Below are 10 crystals of three elements with their band gap and formation energy. The values come from r2SCAN+D3(BJ) calculations in VASP 6.6.1.

| crystal | structure | band gap (eV) | formation energy (eV/atom) |
|---|---|---|---|
| Pt4Te7S | P3m1 | 0.000 | -0.42 |
| MoTeSe | Pm | 0.000 | -0.43 |
| InBN2 | Pmm2 | 0.161 | -0.06 |
| Hf2Se3S | P-3m1 | 0.871 | -1.64 |
| CuGeO3 | Pmma | 0.943 | -1.39 |
| Al4Sb3P | P-43m | 1.217 | -0.29 |
| In5BiS9 | Cm | 1.556 | -0.75 |
| P8TeSe11 | P1 | 1.770 | -0.04 |
| Te3H8C16 | P2_12_12_1 | 2.175 | 0.17 |
| Al2Ge4O11 | P-1 | 2.891 | -2.24 |

In this table the formation energy and the band gap show no clear relation. At 0.17 eV/atom, the formation energy of Te3H8C16 is the highest in the table. That of Al2Ge4O11, -2.24 eV/atom, is the lowest.